Calculated density of states near the Fermi level and volume per atom for crystals of three elements

Computed values of the density of states near the Fermi level and volume per atom are given for 9 crystals of three elements. We used r2SCAN within VASP.

```
crystal   structure  DOS within 0.2 eV of the Fermi level (states/eV per atom)  volume per atom (Å³)
TaNiSi2      Pmn2_1                                                       0.40                 13.09
Co2CuSn     Heusler                                                       0.66                 12.69
Sr3Cu2O5       Immm                                                       0.23                 14.02
Ni2CuSn       F-43m                                                       0.53                 13.05
NdZn2Si2     I4/mmm                                                       0.82                 17.97
Hf2Ta3C5       C2/m                                                       0.25                 11.59
BaFe2P2      I4/mmm                                                       0.49                 17.74
Ga2SbP       P4/mmm                                                       0.51                 20.46
AuRuGe2      Pmn2_1                                                       0.27                 16.43
```

The volume per atom and the density of states near the Fermi level show no clear relation in this table. Averaged over the 3 crystals that contain copper, the volume per atom is 13.25 Å³. The other crystals give a mean of 16.21 Å³. Ga2SbP has the largest volume per atom in the table, at 20.46 Å³. Hf2Ta3C5 has the smallest, at 11.59 Å³.